We calculate the elastic constant C12 and elastic constant C13 of 11 crystals that contain nitrogen. We use PET-OMat-S and run the calculations in UPET. The table below shows the results. We list the mean atomic mass for comparison. It comes from the formula, not from the calculations.

| crystal | structure | C12 (GPa) | C13 (GPa) | mean atomic mass (u) |
|---|---|---|---|---|
| AlInB2N4 | P3m1 | 218.8 | 97.5 | 27.43 |
| Ta2NbN3 | P-62c | 217.1 | 163.9 | 82.80 |
| TaN | P-62m | 216.2 | 167.9 | 97.48 |
| Zr2HfTaNb2N6 | P3m1 | 178.8 | 223.1 | 67.65 |
| HfCrCN | P3m1 | 147.1 | 161.3 | 64.13 |
| Sc3Al4GaN8 | R-3m | 128.8 | 88.2 | 26.54 |
| Si5GeN8 | R-3m | 122.5 | 71.9 | 23.22 |
| Cd2Cu2N | P4/mmm | 114.2 | 48.1 | 73.18 |
| AlGa5N6 | R3 | 105.9 | 73.0 | 38.30 |
| InSiCN | P3m1 | 82.8 | 66.8 | 42.23 |
| BaLi4N2 | I4_1/amd | 12.2 | 14.0 | 27.59 |

BaLi4N2 shows the lowest elastic constant C12, 12.2 GPa. AlInB2N4 shows the highest, 218.8 GPa. Crystals with a higher elastic constant C13 mostly have a higher elastic constant C12 as well. An exception is Zr2HfTaNb2N6 against AlInB2N4. Its elastic constant C13 is higher (223.1 GPa against 97.5 GPa), yet its elastic constant C12 is lower (178.8 GPa against 218.8 GPa).